Here are calculated net spin moments per atom for 16 crystals that contain nickel. The calculations were done with PW91 in SIESTA 5.4.2. Before these calculations, the structures had been relaxed with PBE. I took the mean atomic mass straight from the formula, not from the calculations.

```
crystal     structure  net moment per atom (μB)  mean atomic mass (u)
V6NiSi           Pm-3                     0.001                    49
Mn2In8NiCu       P422                     0.015                    96
CdNi3Ge4S8         Pm                     0.082                    52
Al5Co4Ni         P4/m                     0.103                    43
La2NiSiO6         P-1                     0.200                    46
CdNi3Ge4O8         Pm                     0.375                    44
NiPd             R-3m                     0.505                    83
MnInNi2       Heusler                     1.077                    72
Fe2NiCuPt4     P4/mmm                     1.106                   127
Mn2CoNiSb2        R3m                     1.172                    79
Fe2Co3Ni3       P-4m2                     1.530                    58
MnCoNi2          Pmmm                     1.558                    58
FeNi          WC type                     1.653                    57
Fe3Co2Ni       P4/mmm                     2.119                    57
Mn2NiAg        P4/mmm                     2.139                    69
Mn6FeNi7       P4/mmm                     2.172                    57
```

Net spin moment per atom ranges from 0.001 μB for V6NiSi up to 2.172 μB for Mn6FeNi7. In this set, mean atomic mass and net spin moment per atom do not seem to be related in any clear way. Of the entries, 5 contain iron. Their mean net spin moment per atom is 1.716 μB, while the other crystals come to 0.657 μB.